## Band gaps across crystals of space group Cm that contain nitrogen

Below are 7 crystals of space group Cm that contain nitrogen. The band gaps shown for them are PBEsol results from CP2K. One point on the geometry. The structures come from an earlier relaxation with PBE. The mean atomic mass is not a calculated result. It follows directly from the formula.

```
crystal    band gap (eV)  mean atomic mass (u)
Nb2V2CN3             0.0                  42.7
Ta2Nb3N5             0.0                  71.1
Y2Sc3AlN6            0.2                  35.3
Y2Sc3GaN6            0.4                  38.9
Y2Sc3InN6            0.6                  42.6
InAlN2               1.1                  42.5
GaAlN2               2.7                  31.2
```

The mean atomic mass and the band gap tend to go opposite ways. A higher mean atomic mass usually comes with a smaller band gap. There can be exceptions. Not every pair follows this. For Y2Sc3InN6, the mean atomic mass is 42.6 u, above the 35.3 u of Y2Sc3AlN6. But the band gap of Y2Sc3InN6 is 0.6 eV, which is larger than the 0.2 eV of Y2Sc3AlN6. Group the crystals. The 3 that contain aluminium have a mean band gap of 1.3 eV. The remaining ones have a mean of 0.2 eV.